**Computed maximum zone-centre phonon frequency without LO shift, formation energy, mean nearest-neighbour distance and minimum optical phonon frequency of crystals that contain lead**

The table lists 18 crystals that contain lead with their maximum zone-centre phonon frequency without LO shift, formation energy, mean nearest-neighbour distance and minimum optical phonon frequency, calculated with PET-OMat-S in UPET 0.3.1.

```
crystal,structure,"max. phonon at Γ, no LO shift (cm⁻¹)",formation energy (eV/atom),mean nearest-neighbour distance (Å),min. optical phonon at Γ (cm⁻¹)
Cd3PbSe4,Amm2,165,-0.533,2.73,22
CaLiPb,P-6m2,321,-0.473,3.04,46
Na2CuPbBr6,Fm-3m,177,-0.961,2.87,-78
Pb7Te2S5,C2/m,204,-0.488,3.01,-32
SnPbTeSe,R3m,129,-0.425,3.09,30
CdPb2Te2Se,P-3m1,129,-0.418,3.10,33
LiAlAuPb,F-43m,202,-0.035,3.02,47
NdSn2Pb,P4/mmm,119,-0.452,3.42,58
Ta6GaPb,Pm-3,205,0.121,2.69,53
Si6PbC7,I-4m2,869,0.065,1.93,88
In2Pb,antifluorite,79,0.086,3.22,63
SnPb3TeSe2S,Pmm2,157,-0.474,3.04,-62
Pb7Se3S4,R3m,217,-0.555,3.04,20
MgPb2SeS2,Imm2,234,-0.762,2.78,-126
Cd3Pb2SeS4,Imm2,253,-0.518,2.68,-32
NaInPtPb,F-43m,200,-0.215,3.03,70
ThRu2Pb2,I4/mmm,218,0.211,2.83,-33
RhPb,NiAs type,162,-0.050,2.78,99
```

A larger mean nearest-neighbour distance tends to go with a lower maximum zone-centre phonon frequency without LO shift in this table. CaLiPb and Cd3PbSe4 go against this tendency: CaLiPb has the larger mean nearest-neighbour distance (3.04 Å against 2.73 Å), yet its maximum zone-centre phonon frequency without LO shift, 321 cm⁻¹, is higher than that of Cd3PbSe4, 165 cm⁻¹. Another exception is Pb7Se3S4 compared with RhPb. Although Pb7Se3S4 has the larger mean nearest-neighbour distance, 3.04 Å against 2.78 Å for RhPb, it has a higher maximum zone-centre phonon frequency without LO shift: 217 cm⁻¹ against 162 cm⁻¹. Of all entries, NdSn2Pb has the largest mean nearest-neighbour distance (3.42 Å) and Si6PbC7 has the smallest (1.93 Å).

In the table of phonon frequencies, a negative value stands for an imaginary frequency. An imaginary frequency means that the structure is not stable in this form.